For 8 crystals of space group P4mm, the band gaps were calculated with WC using Elk, and the results are given below. Before these calculations, all structures had been relaxed with PBE. The column for mean atomic mass is derived from the formula alone. Measured band gaps are usually larger than those obtained with WC.

| crystal | band gap (eV) | mean atomic mass (u) |
|---|---|---|
| KNbO3 | 1.5 | 36.00 |
| K2Ca2AsP | 1.4 | 44.04 |
| K2Ca2SbAs | 1.3 | 59.17 |
| BaSrZn2N2F2 | 1.2 | 52.72 |
| K2Ca2BiAs | 0.9 | 73.71 |
| Pd3IrSi4 | 0.0 | 77.98 |
| Sc2Cu3Ru3C2 | 0.0 | 60.78 |
| Pd3PtSi4 | 0.0 | 78.34 |

A mean band gap of 1.3 eV holds for the 4 crystals that contain potassium, and a mean of 0.3 eV for all others. Where the band gap is larger, the mean atomic mass is usually lower. Compare K2Ca2SbAs and BaSrZn2N2F2: the band gap is 1.3 eV for K2Ca2SbAs and 1.2 eV for BaSrZn2N2F2, yet the mean atomic mass of K2Ca2SbAs, 59.17 u, is higher than that of BaSrZn2N2F2, 52.72 u.